Numerical results for point defects in crystals that contain antimony: outward shift of the neighbours and maximum shift of a host atom

Calculations with LDA in VASP 6.6.1 gave the outward shift of the neighbours and maximum shift of a host atom of 8 point defects in crystals that contain antimony, which the table reports.

```json
[
  {"crystal": "Ga6Sb5As", "crystal structure": "P3m1", "defect": "Sb vacancy (site 3 of 5), cell of 35 atoms", "mean outward shift of neighbours (Å)": -0.63, "max. shift of a host atom (Å)": 1.0},
  {"crystal": "InAlSb2", "crystal structure": "P-4m2", "defect": "In vacancy, cell of 31 atoms", "mean outward shift of neighbours (Å)": -0.42, "max. shift of a host atom (Å)": 0.5},
  {"crystal": "AlGaInSb2P", "crystal structure": "C222_1", "defect": "Ga vacancy, cell of 23 atoms", "mean outward shift of neighbours (Å)": -0.39, "max. shift of a host atom (Å)": 0.4},
  {"crystal": "Al3Ga3Sb5P", "crystal structure": "P3m1", "defect": "Ga vacancy (site 2 of 3), cell of 35 atoms", "mean outward shift of neighbours (Å)": -0.39, "max. shift of a host atom (Å)": 0.4},
  {"crystal": "Al3Ga2Sb5", "crystal structure": "R3m", "defect": "Al vacancy (site 1 of 3), cell of 29 atoms", "mean outward shift of neighbours (Å)": -0.36, "max. shift of a host atom (Å)": 0.4},
  {"crystal": "Ga3SbAsP", "crystal structure": "P3m1", "defect": "Sb-on-As antisite, cell of 24 atoms", "mean outward shift of neighbours (Å)": 0.12, "max. shift of a host atom (Å)": 0.2},
  {"crystal": "BiSb3Te4S2", "crystal structure": "Cm", "defect": "Te-on-S antisite (3-fold site), cell of 30 atoms", "mean outward shift of neighbours (Å)": 0.08, "max. shift of a host atom (Å)": 0.1},
  {"crystal": "ScSnSbTe4", "crystal structure": "–", "defect": "Sn-on-Sb antisite, sheet, cell of 28 atoms", "mean outward shift of neighbours (Å)": 0.02, "max. shift of a host atom (Å)": 0.0}
]
```

As a tendency, the crystals with the larger maximum shifts of a host atom have the smaller outward shifts of the neighbours. Compared with the Sn-on-Sb antisite in ScSnSbTe4, the Sb-on-As antisite in Ga3SbAsP has a larger maximum shift of a host atom (0.2 Å against 0.0 Å) but an outward shift of the neighbours that is larger (0.12 Å against 0.02 Å). This pair runs against the tendency.